**Crystals that contain zinc: band gaps**

Calculations with r2SCAN+D3(BJ) in GPAW gave the band gaps of 15 crystals that contain zinc, which are collected in this table. Before these calculations, all structures had been relaxed with PBEsol. The mean atomic mass was obtained from the formula of each crystal, not from the calculations.

```
crystal             mean atomic mass (u)  band gap (eV)
MgZnO2 (P-4m2)                      30.4          2.518
Zn2SiGeN4 (Pc)                      35.9          3.216
ZnO (zinc blende)                   40.7          1.127
ZnCdSn2O6 (R3)                      51.1          1.901
MgZnSe2 (R3m)                       61.9          2.262
Zn2Cd2SeS3 (P3m1)                   66.3          1.305
Zn2TeSe (P-4m2)                     84.3          1.533
MgZnTe2 (R3m)                       86.2          1.922
Zn3HgTe2SeS (P3m1)                  95.4          0.000
ZnCdTeSe (P3m1)                     96.1          1.263
ZnTe (rock salt)                    96.5          0.000
MgZnBiI (P3m1)                     106.4          0.000
Zn2HgSn (F-43m)                    112.5          0.000
HgZnTe2 (P3m1)                     130.3          0.559
ZnPbTe2 (P-4m2)                    131.9          0.405
```

The 3 crystals that contain mercury had a mean band gap of 0.186 eV, the others one of 1.454 eV. Crystals with a larger band gap mostly had a lower mean atomic mass. One counterexample was MgZnTe2, whose band gap of 1.922 eV was larger than that of ZnO, at 1.127 eV. Its mean atomic mass, 86.2 u, was nevertheless higher than the 40.7 u found for ZnO.

Not all of the crystals here are known to be makeable. Calculations of this kind did not decide this, and some exist only on paper.